Using VASP, the density and volume per atom of 18 crystals that contain silicon were calculated with PBEsol. The results are tabulated below. Values of mean atomic mass are taken from the formula and were not calculated.

```
crystal         structure  density (g/cm³)  mean atomic mass (u)  volume per atom (Å³)
Re2Si            P6_3/mmc           15.998                133.50                  13.9
ZrNiPt2Si4             Pm            8.902                 81.55                  15.2
HfSi            NiAs type            8.800                103.29                  19.5
Zr3Co3SiGe2         P-62m            7.789                 69.31                  14.8
Hf2SiGeO8            P2/m            7.708                 48.81                  10.5
PdMoSi       half-Heusler            7.638                 76.82                  16.7
Ni2SiGe              P2_1            7.592                 54.53                  11.9
Ta3Si3Ge5C           P3m1            7.083                 83.52                  19.6
CoNiSi2            P4/mmm            6.770                 43.45                  10.7
HfSiGe2O8            Pmmm            6.645                 39.99                  10.0
ZnHgSiSe2S2           P-4            5.382                 73.73                  22.7
Ge2SiN4                Cc            5.083                 32.77                  10.7
HfSiCO6                P1            4.900                 34.95                  11.8
Ba2EuSi6            P-3m1            4.784                 66.13                  23.0
Si4Sn                C2/m            3.413                 46.21                  22.5
Si4GeC                 Cm            3.275                 32.83                  16.6
Si22GeSn               P1            2.711                 33.72                  20.7
SrMg4Si3           P4/mmm            2.576                 33.64                  21.7
```

Crystals with a higher mean atomic mass mostly have a higher density as well. An exception is seen for Ta3Si3Ge5C and Zr3Co3SiGe2: Ta3Si3Ge5C has the higher mean atomic mass of the two (83.52 u against 69.31 u), yet its density is lower (7.083 g/cm³ against 7.789 g/cm³). A volume per atom of 19.6 Å³ is found for Ta3Si3Ge5C, against 14.8 Å³ for Zr3Co3SiGe2. Because density is mean atomic mass over volume per atom, this larger volume makes Ta3Si3Ge5C the less dense of the two, even with its heavier atoms.